Using VASP 6.6.1 with r2SCAN, densities of states near the Fermi level were computed for 12 crystals that contain indium, and these values make up the table below. The crystal structures used here had previously been relaxed with rev-vdW-DF2. The mean atomic mass is not a calculated result: it follows directly from the formula.

| crystal | structure | mean atomic mass (u) | DOS within 0.2 eV of the Fermi level (states/eV per atom) |
|---|---|---|---|
| InB3N4 | P-6m2 | 25.4 | 0.081 |
| InBN2 | P-6m2 | 38.4 | 0.121 |
| InPN2 | Pmmn | 43.5 | 0.130 |
| InAgB2C2 | P-3m1 | 44.7 | 0.176 |
| InBSbN | Pmm2 | 65.3 | 0.312 |
| In2PN | P-3m1 | 68.7 | 0.343 |
| InFePBr | P4mm | 70.4 | 0.433 |
| GaInTeSe2 | Cm | 94.0 | 0.164 |
| ScInGeTe4 | R3m | 106.1 | 0.317 |
| GaInBiCl | P3m1 | 107.2 | 0.313 |
| GaInGe2Te5 | P3m1 | 107.5 | 0.290 |
| AgInTe2 | R3m | 119.5 | 0.429 |

Density of states near the Fermi level and mean atomic mass tend to move together here, a higher density of states near the Fermi level mostly coming with a higher mean atomic mass. In2PN runs against this trend. Its density of states near the Fermi level is higher than that of GaInGe2Te5 (0.343 states/eV per atom against 0.290 states/eV per atom), yet its mean atomic mass is lower (68.7 u against 107.5 u). If only the 4 crystals that contain boron are taken, the mean density of states near the Fermi level is 0.172 states/eV per atom. Without them it is 0.302 states/eV per atom. Of all entries, InFePBr shows the highest density of states near the Fermi level (0.433 states/eV per atom), while InB3N4 shows the lowest (0.081 states/eV per atom). For InFePBr the density of states near the Fermi level is 0.433 states/eV per atom, for AgInTe2 it is 0.429 states/eV per atom, nearly equal. Their mean atomic mass, however, is 70.4 u and 119.5 u respectively.